The following table brings together 6 crystals of space group P1 that contain chlorine, with formation energy and lattice parameter b for each, as calculated with r2SCAN in the program VASP.

```
crystal      formation energy (eV/atom)  b (Å)
Rb2Au2I3Cl3                       −1.07   7.56
Rb2Au2ICl5                        −1.17   7.20
Cs3P2Br4Cl5                       −1.34   7.56
MgZn3Cl8                          −1.53   6.47
Mg3ZnCl8                          −1.88   6.59
La2B4BrClO8                       −2.96   6.64
```

There is a general trend linking the two properties. Crystals whose formation energy is higher mostly have a lattice parameter b that is larger too. MgZn3Cl8 and La2B4BrClO8 go against the tendency: MgZn3Cl8 has the higher formation energy of the two (−1.53 eV/atom against −2.96 eV/atom), while its lattice parameter b is smaller (6.47 Å against 6.64 Å). La2B4BrClO8 has the lowest formation energy in the table (−2.96 eV/atom), and Rb2Au2I3Cl3 the highest (−1.07 eV/atom).